The following values of effective hole mass and shear modulus were obtained from HSE06+D3(BJ) calculations in the unnamed plane-wave code for 6 crystals that contain selenium.

<table>
<tr><th>crystal</th><th>structure</th><th>hole mass (mₑ)</th><th>shear modulus (GPa)</th></tr>
<tr><td>La2SeCl2F2</td><td>R-3m</td><td>0.90</td><td>26.50</td></tr>
<tr><td>Ga4SeS3</td><td>Cm</td><td>0.39</td><td>25.63</td></tr>
<tr><td>GaInSeS2</td><td>Cmc2_1</td><td>0.70</td><td>24.33</td></tr>
<tr><td>Ga2SeS4</td><td>C2/m</td><td>0.69</td><td>19.24</td></tr>
<tr><td>Ga2Se2S3</td><td>C2/m</td><td>0.31</td><td>18.92</td></tr>
<tr><td>PH2SeC8F3</td><td>P-1</td><td>2.19</td><td>6.12</td></tr>
</table>

There is no clear tendency linking the shear modulus to the effective hole mass here. Among these crystals, the shear modulus of La2SeCl2F2 is the highest, at 26.50 GPa. That of PH2SeC8F3 is the lowest, at 6.12 GPa.